Data set on crystals that contain rubidium: band gaps

In the table, 17 crystals that contain rubidium are listed together with their band gaps, obtained from HSE06@PBE calculations performed in GPAW. All structures were relaxed beforehand with LDA, and these geometries were kept for the present calculations. The column of mean atomic mass is given for reference and follows from the formula alone.

| crystal | band gap (eV) | mean atomic mass (u) |
|---|---|---|
| RbF (rock salt) | 8.1 | 52.2 |
| RbCaCl3 (cubic perovskite) | 6.5 | 46.4 |
| Rb4Ca3CdCl12 (Im-3m) | 6.2 | 50.0 |
| Rb2CdSe2O6 (R-3m) | 5.7 | 48.8 |
| RbBr (CsCl type) | 5.7 | 82.7 |
| Rb2CaCdCl6 (P4/mmm) | 5.4 | 53.6 |
| RbLaO2 (R-3m) | 4.9 | 64.1 |
| Rb3ICl2 (P-6m2) | 4.5 | 75.7 |
| RbLiO (P6_3/mmc) | 4.3 | 36.1 |
| Rb2SnCl6 (Fm-3m) | 3.7 | 55.8 |
| RbCdCl3 (cubic perovskite) | 3.2 | 60.8 |
| Rb2TeCl6 (Fm-3m) | 3.1 | 56.8 |
| RbKPb2O3 (R-3m) | 2.2 | 83.9 |
| RbLiPb2Cl6 (P4/mmm) | 2.1 | 72.0 |
| Cs2RbTaSe8 (I-42m) | 1.7 | 97.0 |
| Rb2Sn2O3 (R-3m) | 1.5 | 65.2 |
| Rb2PdTe2 (Immm) | 0.9 | 106.5 |

- In general, the band gap is smaller where the mean atomic mass is higher.
- A counterexample is RbBr, whose mean atomic mass (82.7 u) is higher than that of Rb2TeCl6 (56.8 u) but whose band gap (5.7 eV) is larger than the value for Rb2TeCl6 (3.1 eV).
- The mean atomic mass hardly distinguishes RbLaO2 from Rb2Sn2O3, at 64.1 u and 65.2 u, whereas their band gaps differ markedly, 4.9 eV against 1.5 eV.
- The band gaps range from 0.9 eV for Rb2PdTe2 to 8.1 eV for RbF.

Calculations of this kind do not show whether all of these crystals can be made, and some of them exist only on paper.